### Computed values of gap between filled and empty levels and maximum atomic spin moment for point defects in crystals that contain oxygen

This table holds calculated gap between filled and empty levels and maximum atomic spin moment for 10 point defects in crystals that contain oxygen. I ran the calculations in VASP at the TM level. Before the calculations, the crystal structures had been relaxed with r2SCAN.

| crystal | crystal structure | defect | gap between filled and empty levels (eV) | max. spin moment of an atom (μB) |
|---|---|---|---|---|
| Na2BiSbO4 | C2 | N-doped, cell of 32 atoms | 0.48 | 0.248 |
| PbTiO3 | P4mm | Re-doped, cell of 40 atoms | 0.35 | 2.055 |
| SrSiO3 | C2/c | Ga-doped, cell of 30 atoms | 0.02 | 0.217 |
| AlAgSiO4 | I-4 | B-doped, cell of 35 atoms | 0.00 | 0.134 |
| SrTiO3 | I4/mcm | Ir-doped, cell of 40 atoms | 0.00 | 0.588 |
| LaAlO3 | R-3c | Hg-doped, cell of 70 atoms | 0.00 | 0.220 |
| TiNiO3 | R-3 | 25% Cu | 0.00 | 1.610 |
| GeO2 | P4_12_12 | Ag-doped, cell of 24 atoms | 0.00 | 0.183 |
| LiTaO3 | R3c | Fe-doped, cell of 40 atoms | 0.00 | 3.185 |
| Y2O3 | P-3m1 | Ba-doped, cell of 45 atoms | 0.00 | 0.112 |

Sorting the crystals by gap between filled and empty levels does not bring their maximum atomic spin moment into any recognisable order.